## Crystals of space group R-3: density, mean nearest-neighbour distance and formation energy

The table lists density, mean nearest-neighbour distance and formation energy for 14 crystals of space group R-3. All values were calculated at the MACE-MPA-0+D3(BJ) level with MACE 0.3.16.

| crystal | density (g/cm³) | mean nearest-neighbour distance (Å) | formation energy (eV/atom) |
|---|---|---|---|
| GeBiTe3 | 6.9 | 2.69 | -0.160 |
| NaLiN2O6 | 2.3 | 1.47 | -1.193 |
| NaBiO3 | 6.5 | 2.16 | -1.402 |
| CaGeO3 | 4.5 | 1.98 | -2.512 |
| CaSnO3 | 5.1 | 2.12 | -2.538 |
| Na2TaNbO6 | 5.7 | 2.07 | -2.738 |
| Ba2TaBiO6 | 7.9 | 2.19 | -2.774 |
| MgSiO3 | 3.8 | 1.82 | -2.977 |
| Sc2AlGaO6 | 4.6 | 1.94 | -3.125 |
| Y2AlGaO6 | 5.8 | 1.97 | -3.218 |
| La2AlGaO6 | 6.8 | 2.02 | -3.262 |
| Sc6TeO12 | 4.5 | 2.01 | -3.292 |
| CaTiO3 | 3.7 | 1.96 | -3.350 |
| Sc2O3 | 3.7 | 2.06 | -3.682 |

The density tends to follow the mean nearest-neighbour distance. Higher values of one mostly come with higher values of the other. An example against the trend: Sc2O3 has a mean nearest-neighbour distance of 2.06 Å, Sc2AlGaO6 one of 1.94 Å. The density of Sc2O3 is 3.7 g/cm³, which is lower than 4.6 g/cm³ for Sc2AlGaO6.

CaSnO3 and La2AlGaO6 are another exception. CaSnO3 has the larger mean nearest-neighbour distance, with 2.12 Å against 2.02 Å. Yet its density is lower, with 5.1 g/cm³ against 6.8 g/cm³. One element moves down its group in Sc2AlGaO6 1.94 Å, Y2AlGaO6 1.97 Å, La2AlGaO6 2.02 Å. Each step raises the mean nearest-neighbour distance.